## Results for crystals that contain lithium: effective hole mass and formation energy

The table lists effective hole mass and formation energy for 12 crystals that contain lithium. We compute all values with PBEsol in VASP.

```
crystal    structure  hole mass (mₑ)  formation energy (eV/atom)
Li7AgO4         P2/m             2.4                       -1.43
NaLi2F3         Immm             2.2                       -2.84
LiLaTa2O7      I-4m2             1.5                       -3.01
CsLiTa2O6       Pmm2             1.4                       -2.63
Li2LaAlO4       C2/m             1.3                       -2.54
Li2YBiS4        C2/m             0.9                       -1.34
KLiGe2          Imm2             0.9                        0.15
LiGeBS4          I-4             0.7                       -0.64
LiCo2AuO4       C2/m             0.7                       -1.11
LiAlSe2          R3m             0.6                       -0.94
Li4ZnP2         R-3m             0.6                       -0.55
LiCu7O4         P2/m             0.4                       -0.59
```

The table shows the effective hole mass mostly running against the formation energy: higher formation energy, smaller effective hole mass. Not every pair follows the pattern. For KLiGe2 and LiAlSe2, the formation energies are 0.15 eV/atom and -0.94 eV/atom, so KLiGe2 has the higher formation energy, yet the effective hole masses are 0.9 mₑ and 0.6 mₑ, and the effective hole mass of KLiGe2 is the larger one.